Crystals of three elements and their band gap, density and volume per atom

The table lists 8 crystals of three elements. For each, it gives the band gap, density and volume per atom. All values were calculated with MS0 in VASP.

| crystal | structure | band gap (eV) | density (g/cm³) | volume per atom (Å³) |
|---|---|---|---|---|
| HfIrAs | half-Heusler | 0.00 | 13.4 | 18.46 |
| ThPt2Si2 | Fmmm | 0.00 | 12.9 | 17.51 |
| LaPt2Si2 | I4/mmm | 0.00 | 10.8 | 17.94 |
| TiIrAs | half-Heusler | 0.79 | 10.3 | 16.95 |
| Au3PS4 | I-42m | 0.00 | 7.5 | 20.70 |
| RbNbO3 | P4mm | 2.02 | 4.5 | 16.55 |
| ZrTiO4 | I-4m2 | 2.77 | 4.3 | 12.95 |
| Ga2TeS2 | I4_1md | 2.56 | 4.2 | 26.38 |

Among these crystals, HfIrAs has the highest density. Ga2TeS2 has the lowest one. Compare the density with the band gap. Crystals with a higher density mostly have a smaller band gap. This is a tendency, not a rule. Not every pair fits. TiIrAs has the higher density, 10.3 g/cm³ compared with 7.5 g/cm³ for Au3PS4. Its band gap, 0.79 eV, is larger than the 0.00 eV of Au3PS4.